Comparison of crystals that contain indium by mean nearest-neighbour distance, density, maximum zone-centre phonon frequency without LO shift and minimum optical phonon frequency

Below are 9 crystals that contain indium with their mean nearest-neighbour distance, density, maximum zone-centre phonon frequency without LO shift and minimum optical phonon frequency, each calculated in SIESTA using PBEsol.

\begin{tabular}{lrrrr}
\hline
crystal & mean nearest-neighbour distance (Å) & density (g/cm³) & max. phonon at Γ, no LO shift (cm⁻¹) & min. optical phonon at Γ (cm⁻¹) \\
\hline
AlInSbAs (Pmm2) & 2.60 & 4.86 & 328.1 & 56.8 \\
InH2F (P4/mmm) & 1.96 & 3.66 & 1623.0 & 49.0 \\
InAuSb2 (P3m1) & 2.71 & 7.34 & 181.4 & 20.7 \\
In2Au (CdI2 type) & 2.84 & 10.47 & 150.1 & 67.5 \\
GaInN2 (P-4m2) & 2.03 & 6.50 & 606.7 & 137.8 \\
GaIn3Se4 (I-42m) & 2.69 & 5.84 & 254.3 & -26.9 \\
In7As3P4 (R3m) & 2.58 & 5.05 & 324.1 & 26.4 \\
GaIn2Sb2As (Imm2) & 2.62 & 5.57 & 224.5 & 39.7 \\
AlInAsP (Pmm2) & 2.46 & 4.21 & 407.3 & 77.0 \\
\hline
\end{tabular}

A higher maximum zone-centre phonon frequency without LO shift mostly comes with a lower density. Not every pair follows the rule. The maximum zone-centre phonon frequency without LO shift of GaInN2 is higher than that of In7As3P4, 606.7 cm⁻¹ against 324.1 cm⁻¹, yet its density, 6.50 g/cm³, is higher than that of In7As3P4, 5.05 g/cm³.

Of the crystals listed, 4 contain arsenic. Their mean density is 4.92 g/cm³, that of the others 6.76 g/cm³. The density is highest for In2Au, at 10.47 g/cm³, and lowest for InH2F, at 3.66 g/cm³. The table lists imaginary frequencies as negative numbers. Where one appears, the structure is not stable in this form. Not every crystal here is known to be makeable. Calculations of this kind cannot settle that, and some of the structures exist only on paper.